### Calculated maximum zone-centre phonon frequency without LO shift, density and minimum optical phonon frequency for crystals of space group P-3m1

We look at 7 crystals of space group P-3m1. Their maximum zone-centre phonon frequency without LO shift, density and minimum optical phonon frequency were calculated with CHGNet 0.3.0. The code was the chgnet package.

```
crystal	max. phonon at Γ, no LO shift (cm⁻¹)	density (g/cm³)	min. optical phonon at Γ (cm⁻¹)
Fe2Si	271.7	7.1	60.4
In3Pt2	103.7	11.6	19.5
VMoN2	488.0	7.7	69.4
La3Al2FeO9	736.3	6.5	-138.2
Al3Pt2	282.0	9.6	69.2
FeNi2O3	379.4	6.3	-49.3
Ga3Pt2	158.1	11.6	-46.3
```

Split the table in two. The 3 crystals that contain platinum have a mean density of 10.9 g/cm³. The rest have a mean of 6.9 g/cm³. Compare maximum zone-centre phonon frequency without LO shift and density. In most cases, the crystal with the higher maximum zone-centre phonon frequency without LO shift has the lower density. VMoN2 and Fe2Si are one exception. The maximum zone-centre phonon frequency without LO shift of VMoN2 is higher (488.0 cm⁻¹ against 271.7 cm⁻¹). But its density is higher (7.7 g/cm³ against 7.1 g/cm³). Read the negative entries in this table as imaginary frequencies. An imaginary frequency means that the structure is not stable in this form.